We calculate the minimum direct gap and energy above the bulk of 19 sheets that contain oxygen with PBE+D3(BJ), using Quantum ESPRESSO, and collect the values in the table below.

| crystal | form | minimum direct gap (eV) | energy above the bulk (J/m²) |
|---|---|---|---|
| Li3AuH4O4 | single layer | 2.53 | 1.2 |
| AlHO2 | single layer | 4.28 | 1.1 |
| CdBiClO2 | 2 layers | 3.07 | 0.8 |
| LaBiS2O | single layer | 0.90 | 0.7 |
| CdSn3O4 | 2 layers | 0.74 | 0.7 |
| HgSO4 | 2 layers | 2.04 | 0.6 |
| MgH2O2 | 3 layers | 3.35 | 0.6 |
| CdSn5O6 | single layer | 1.58 | 0.5 |
| CaH2O2 | 3 layers | 3.73 | 0.5 |
| MgSn5O6 | 2 layers | 1.75 | 0.5 |
| SrBi2O4 | 2 layers | 2.63 | 0.5 |
| CdPb3O4 | 2 layers | 1.63 | 0.4 |
| Li2TeO3 | single layer | 4.17 | 0.4 |
| Tl2O | 4 layers | 0.84 | 0.4 |
| Li4I2O | single layer | 4.64 | 0.4 |
| LaIO | single layer | 3.46 | 0.3 |
| IO3 | 2 layers | 1.90 | 0.3 |
| AgSO3F | single layer | 2.35 | 0.3 |
| In2BrClO2 | single layer | 2.47 | 0.2 |

In this table, the energy above the bulk does not follow the minimum direct gap in any clear way. The minimum direct gap is largest for Li4I2O, at 4.64 eV, and smallest for CdSn3O4, at 0.74 eV. The mean minimum direct gap is 3.78 eV among the 3 crystals that contain lithium and 2.29 eV among the others.